Effective hole mass, density and volume per atom for a set of crystals that contain iodine

For 8 crystals that contain iodine, the effective hole mass, density and volume per atom were calculated with WC using SIESTA. The results are given in the table.

```
crystal          hole mass (mₑ)  density (g/cm³)  volume per atom (Å³)
InTl2I3 (Cmmm)              0.3              7.1                 35.45
CuAuI2 (P3m1)               0.3              7.0                 30.44
TlCdI3 (Cmcm)               0.7              6.5                 35.61
TlGeI3 (Cmcm)               0.4              6.1                 35.58
CuAg3I4 (P-43m)             0.4              5.9                 31.61
Zn2AsI (R3m)                0.1              5.1                 26.96
Na3I2Br (P-3m1)             0.8              3.6                 30.94
K3I2Br (P-3m1)              1.1              3.1                 40.68
```

A larger volume per atom is mostly accompanied by a larger effective hole mass in this table. TlGeI3 and Na3I2Br do not follow this trend. TlGeI3 has the larger volume per atom (35.58 Å³ against 30.94 Å³), but its effective hole mass is smaller (0.4 mₑ against 0.8 mₑ). The volume per atom is almost equal for CuAuI2 and Na3I2Br, at 30.44 Å³ and 30.94 Å³. The effective hole mass, in contrast, is 0.3 mₑ for CuAuI2 and 0.8 mₑ for Na3I2Br. With 1.1 mₑ, the effective hole mass of K3I2Br is the largest in the set. With 0.1 mₑ, that of Zn2AsI is the smallest.